## Calculated change in volume per atom, substitution energy and distance to the site's neighbours of tin-doped crystals

For 6 tin-doped crystals, the table gives the change in volume per atom, substitution energy and distance to the site's neighbours as calculated with PET-OMat-S in UPET.

\begin{tabular}{lrrrrr}
\hline
crystal & crystal structure & defect & change in volume (\%) & substitution energy (eV) & mean distance to neighbours (Å) \\
\hline
Si3Ge3N8 & P31c & Sn-doped, cell of 28 atoms & 4.37 & 3.921 & 2.0030 \\
LaAlO3 & Imma & Sn-doped, cell of 40 atoms & 3.25 & 5.487 & 2.0389 \\
MnAl12 & Im-3 & Sn-doped, cell of 26 atoms & 2.16 & 0.838 & 2.8930 \\
CsAl3 & I-4m2 & Sn-doped, cell of 24 atoms & 1.74 & -0.471 & 2.7954 \\
Si6Ge & Cm & Sn-doped, cell of 28 atoms & 1.64 & 0.495 & 2.5589 \\
AlInSbAs & R3m & Sn-doped, cell of 28 atoms & 0.51 & 0.526 & 2.7475 \\
\hline
\end{tabular}

Of all crystals in the table, Sn-doped LaAlO3 has the highest substitution energy (5.487 eV) and Sn-doped CsAl3 the lowest (−0.471 eV). Most crystals that have a larger change in volume per atom also show a higher substitution energy. One departure is seen for Sn-doped CsAl3, whose change in volume per atom of 1.74 % is larger than the 0.51 % of Sn-doped AlInSbAs, while its substitution energy of −0.471 eV is lower than the 0.526 eV of Sn-doped AlInSbAs.

Defect energies on this page are for neutral defects, with atoms exchanged with the pure elements.